The table below lists the formation energy and density of states near the Fermi level of 12 crystals of space group Cm, all of which were calculated with PBEsol in VASP.

| crystal | formation energy (eV/atom) | DOS within 0.2 eV of the Fermi level (states/eV per atom) |
|---|---|---|
| Hf2NbW2N5 | -1.09 | 0.299 |
| TaVWP3 | -0.80 | 0.420 |
| MnCr2CoB2 | -0.42 | 0.651 |
| VW2Si3Ge3 | -0.27 | 0.329 |
| TaReAs3 | -0.25 | 0.369 |
| TaVH | -0.18 | 0.615 |
| Cu5TeS4 | -0.17 | 0.746 |
| Bi2Sb2P3Br3 | -0.01 | 0.285 |
| Ga3Sn | 0.04 | 0.276 |
| Si4Ge4SnC | 0.19 | 0.080 |
| GeSn4C | 0.40 | 0.147 |
| Ge5C3 | 0.59 | 0.123 |

The density of states near the Fermi level ranges from 0.080 states/eV per atom for Si4Ge4SnC, which has the lowest density of states near the Fermi level, up to 0.746 states/eV per atom for Cu5TeS4, which has the highest density of states near the Fermi level. In most cases, the crystals with a higher formation energy are the ones whose density of states near the Fermi level is lower, so the two properties tend to change in opposite directions. When Cu5TeS4 and Hf2NbW2N5 are compared, the tendency is reversed: Cu5TeS4 has the higher formation energy, -0.17 eV/atom against -1.09 eV/atom, yet its density of states near the Fermi level is higher, 0.746 states/eV per atom against 0.299 states/eV per atom. The mean density of states near the Fermi level of the other crystals is 0.443 states/eV per atom, while the 3 that contain carbon reach a mean of 0.117 states/eV per atom.